Platinum-doped crystals that contain oxygen: change in volume per atom and distance to the site's neighbours

The change in volume per atom and distance to the site's neighbours of 10 platinum-doped crystals that contain oxygen in this table come from MACE-MPA-0 calculations in MACE.

| crystal | crystal structure | defect | change in volume (%) | mean distance to neighbours (Å) |
|---|---|---|---|---|
| Ni2SiO4 | spinel | Pt-doped, cell of 28 atoms | 3.054 | 2.20 |
| SrNi4O8 | R-3m | Pt-doped, cell of 26 atoms | 2.744 | 2.00 |
| LaCu7O12 | Im-3 | Pt-doped, cell of 40 atoms | 1.941 | 2.00 |
| InGaZnO4 | R3m | Pt-doped, cell of 28 atoms | 1.839 | 2.06 |
| ZnO | zinc blende | Pt-doped, cell of 32 atoms | 1.130 | 2.18 |
| MgO | rock salt | Pt-doped, cell of 54 atoms | 0.898 | 2.30 |
| SrTiO3 | I4/mcm | Pt-doped, cell of 40 atoms | 0.515 | 2.01 |
| GaInCu2O4 | P-3m1 | Pt-doped, cell of 32 atoms | 0.217 | 1.98 |
| ScFeO3 | R32 | Pt-doped, cell of 40 atoms | −0.033 | 2.07 |
| CuBiTeO | P4/nmm | Pt-doped, cell of 32 atoms | −0.331 | 2.76 |

In this table the change in volume per atom and the distance to the site's neighbours show no clear relation.